Results for films with (11-20) faces: maximum atomic spin moment and work function

The table below lists the maximum atomic spin moment and work function of 6 films with (11-20) faces. All values were calculated with LDA in GPAW 26.7.0. The calculations were performed on crystal structures previously relaxed with PBE.

```
crystal	crystal structure	film	max. spin moment of an atom (μB)	work function (eV)
MnTe(11-20)	NiAs type	8.4 Å	3.706	4.862
TiMnSb2(11-20)	P-3m1	8.0 Å	3.529	4.652
Co3Ag2Ru(11-20)	–	8 Å, Ru at the surface	1.914	4.600
CoAg(11-20)	–	8 Å, Ag at the surface	1.815	4.524
AlCo(11-20)	R-3m	5.4 Å	0.983	4.350
FeCo(11-20)	R-3m	7.6 Å	2.801	3.772
```

In most cases, a larger maximum atomic spin moment goes together with a larger work function. Compare FeCo(11-20) and CoAg(11-20): the maximum atomic spin moment is larger for FeCo(11-20) (2.801 μB as opposed to 1.815 μB), yet the work function of FeCo(11-20) is smaller, at 3.772 eV against 4.524 eV. At the upper end of the work function values is MnTe(11-20), with 4.862 eV. At the lower end is FeCo(11-20), with 3.772 eV.